### Computed minimum direct gaps for crystals of four elements

We computed the minimum direct gaps of 13 crystals of four elements at the LDA level in VASP 6.6.1, and the table gathers the values. Before the calculations reported here, each structure was relaxed with PBEsol. The mean atomic mass in the table is not a calculated quantity. It follows directly from the chemical formula.

```
crystal     structure  minimum direct gap (eV)  mean atomic mass (u)
Sr4GeSnO8        C2/m                    2.828                 47.84
Y2Al2InN5         R3m                    1.215                 41.66
Sr2HfTiO6        Pmm2                    2.722                 49.76
AlIn3AsP3        Aem2                    0.753                 67.41
Zn3CdHgSe5       Imm2                    0.324                 90.40
ZrHfPb2O6        P4mm                    2.571                 78.01
AlIn2B3N6        P31m                    2.021                 31.09
YAlIn2O6           R3                    2.723                 44.15
MgZnW2O8           P2                    3.099                 48.78
YScAl2N4         P2/m                    0.585                 30.48
Mg2ZnCdTe4         Cm                    1.311                 92.10
CsHClF           Ima2                    4.866                 47.09
Y2GaInO6        P-6m2                    2.620                 45.83
```

The minimum direct gap and the mean atomic mass do not appear to be related in any systematic way here.